Computed Fermi velocities of crystals that contain gallium

What you see in the table are the Fermi velocities of 7 crystals that contain gallium, calculated with r2SCAN+rVV10 using VASP. One thing to keep in mind is that the structures were relaxed with PBEsol before these calculations were done. Unlike the other columns, the mean atomic mass is fixed by the formula alone.

| crystal | structure | mean Fermi velocity (×10⁵ m/s) | mean atomic mass (u) |
|---|---|---|---|
| GaFe3 | Fm-3m | 3.0 | 59.3 |
| GaInAsN | R3m | 4.1 | 68.4 |
| ScGaP2 | R-3m | 5.0 | 44.2 |
| ScGaAs2 | R-3m | 5.1 | 66.1 |
| ScGaSb2 | R-3m | 6.4 | 89.5 |
| ZrGa3 | I4/mmm | 7.9 | 75.1 |
| Ga2TeS | R-3m | 9.6 | 74.8 |

Roughly speaking, the crystals that have the higher Fermi velocity are also the ones with the higher mean atomic mass, though there are exceptions. One pair that breaks the pattern is Ga2TeS and ScGaSb2. The Fermi velocity of Ga2TeS is 9.6 ×10⁵ m/s and that of ScGaSb2 is 6.4 ×10⁵ m/s, yet the mean atomic mass of Ga2TeS, 74.8 u, is lower than the 89.5 u of ScGaSb2. The Fermi velocity spans from 3.0 ×10⁵ m/s for GaFe3 up to 9.6 ×10⁵ m/s for Ga2TeS.